## Results for crystals that contain oxygen: density, maximum zone-centre phonon frequency without LO shift and mean nearest-neighbour distance

For 8 crystals that contain oxygen, the density, maximum zone-centre phonon frequency without LO shift and mean nearest-neighbour distance were calculated with SevenNet-l3i5. The calculations were performed with SevenNet, and the results are collected in the table. The mean atomic mass is given for reference and is derived from the chemical formula alone.

```
crystal	structure	density (g/cm³)	max. phonon at Γ, no LO shift (cm⁻¹)	mean nearest-neighbour distance (Å)	mean atomic mass (u)
W2MoO9	P-3m1	5.853	994	1.928	51
Li5TaO5	C2/m	4.442	717	1.989	27
ScNbO4	Cmmm	4.537	769	2.025	34
Hf3NbO8	P-4m2	9.255	658	2.049	63
KScSn2O6	P4/mmm	5.256	822	2.174	42
BiSbO4	P-4m2	8.453	570	2.214	66
ZrHfCd2O6	Fm-3m	6.958	898	2.227	59
La3LuO6	Cm	7.137	537	2.291	69
```

In general, a larger mean nearest-neighbour distance is accompanied by a higher mean atomic mass. An exception to this trend is ScNbO4: its mean nearest-neighbour distance is larger than that of W2MoO9 (2.025 Å vs 1.928 Å), yet its mean atomic mass is lower (34 u vs 51 u). The mean nearest-neighbour distance ranges from 1.928 Å for W2MoO9 to 2.291 Å for La3LuO6.